Work function and density of states near the Fermi level of sheets that contain zirconium

This table lists 8 sheets that contain zirconium with their work function and density of states near the Fermi level. All values were calculated with LDA in VASP 6.6.1. For the crystal structures, a prior relaxation with PBE+D3(BJ) was used.

```
crystal,form,work function (eV),DOS within 0.2 eV of the Fermi level (states/eV per atom)
ZrHf2Te3Se3,single layer,5.15,0.2
ZrSnSe4,2 layers,6.07,0.2
ZrTe2,single layer,5.13,0.3
ZrHfTiSe6,single layer,5.51,0.1
ZrMoS4,2 layers,6.39,0.6
ZrSnTe4,2 layers,5.44,0.4
ZrTi2SnTe8,single layer,5.21,0.5
Zr4Te6SeS,single layer,5.15,0.3
```

Between density of states near the Fermi level and work function there is no evident trend across the listed crystals. The 5 crystals that contain tellurium have a mean work function of 5.22 eV. For the others, the mean is 5.99 eV. At the top end of the work function range stands ZrMoS4 with 6.39 eV. The bottom end is ZrTe2 with 5.13 eV.